**Notes on crystals that contain cadmium: cohesive energies**

We look at 9 crystals that contain cadmium in this table. The cohesive energies were calculated with PBEsol, using VASP. The crystal structures were relaxed beforehand with a different method, HSE06. The mean atomic mass is not a calculated result. It follows from the formula.

<table>
<tr><th>crystal</th><th>mean atomic mass (u)</th><th>cohesive energy (eV/atom)</th></tr>
<tr><td>CdSe (zinc blende)</td><td>96</td><td>2.66</td></tr>
<tr><td>MgCdSe2 (P-4m2)</td><td>74</td><td>3.11</td></tr>
<tr><td>GaCdAsS (R3m)</td><td>72</td><td>3.23</td></tr>
<tr><td>CdS (rock salt)</td><td>72</td><td>2.83</td></tr>
<tr><td>CdS (zinc blende)</td><td>72</td><td>2.91</td></tr>
<tr><td>AlCdAsS (R3m)</td><td>62</td><td>3.52</td></tr>
<tr><td>MgCdS2 (P3m1)</td><td>50</td><td>3.43</td></tr>
<tr><td>MgCdS2 (P-4m2)</td><td>50</td><td>3.43</td></tr>
<tr><td>CdCN2 (R-3m)</td><td>38</td><td>5.01</td></tr>
</table>

Compare the mean atomic mass with the cohesive energy. On the whole, a higher mean atomic mass comes with a lower cohesive energy. MgCdSe2 and CdS (rock salt) break the pattern. MgCdSe2 has the higher mean atomic mass, at 74 u against 72 u. Its cohesive energy, 3.11 eV/atom, is higher than the 2.83 eV/atom of CdS (rock salt). Of all crystals here, CdCN2 has the highest cohesive energy: 5.01 eV/atom. CdSe has the lowest cohesive energy: 2.66 eV/atom.